The density and lattice parameter a of crystals of space group Pmc2_1 that contain silicon from calculation

The calculations used r2SCAN+rVV10 as implemented in the unnamed plane-wave code. They were carried out for 6 crystals of space group Pmc2_1 that contain silicon. The table gives the resulting density and lattice parameter a. The mean atomic mass was taken from the formula. The calculations do not affect it.

```
crystal	density (g/cm³)	mean atomic mass (u)	a (Å)
Ni2SiGe	7.2	54.5	3.405
NiPtSi2	9.6	77.5	3.430
CoPtSi2	9.8	77.5	3.377
PdPtSi2	10.0	89.4	3.540
Pt2MoSi3	10.8	95.1	3.487
PtIrSi2	12.7	110.9	3.535
```

In most pairs of crystals, the one with the higher mean atomic mass also has the larger lattice parameter a. An exception appears with CoPtSi2 and Ni2SiGe. With 77.5 u, CoPtSi2 has the higher mean atomic mass, while Ni2SiGe has 54.5 u. The lattice parameter a of CoPtSi2, 3.377 Å, is smaller than the 3.405 Å of Ni2SiGe. No crystal in the table exceeds the lattice parameter a of PdPtSi2, which is 3.540 Å. None falls below that of CoPtSi2, which is 3.377 Å.